Crystals that contain copper: density and volume per atom

This brief covers 11 crystals that contain copper. The density and volume per atom in the table come from my PBEsol calculations in VASP 6.6.1.

| crystal | density (g/cm³) | volume per atom (Å³) |
|---|---|---|
| ZnCuH4S2O10 (P-1) | 3.338 | 9.87 |
| Al4CuRu (P2_1/m) | 4.718 | 15.99 |
| Cs2YCuBr6 (Fm-3m) | 4.728 | 31.53 |
| CuF (rock salt) | 6.101 | 11.23 |
| CdCuO2 (P4/nmm) | 6.326 | 13.65 |
| Cu3N (ReO3 type) | 6.344 | 13.39 |
| Al2CuRu (P4mm) | 6.922 | 13.11 |
| SmCuO3 (cubic perovskite) | 8.119 | 10.71 |
| Al3Cu3Ru4 (Cm) | 8.647 | 12.98 |
| NiCu5Sn2 (Amm2) | 9.384 | 13.58 |
| Cu3Au2Sn (C2) | 12.951 | 15.03 |

The volume per atom does not follow the density in any clear way here. For reference: density = (mean atomic mass in u) / (volume per atom in Å³) × 1.6605, in g/cm³. The density hardly differs between Al4CuRu (4.718 g/cm³) and Cs2YCuBr6 (4.728 g/cm³), while the volume per atom does, at 15.99 Å³ against 31.53 Å³. Of all entries, Cs2YCuBr6 shows the largest volume per atom, 31.53 Å³. At the other end is ZnCuH4S2O10, with 9.87 Å³.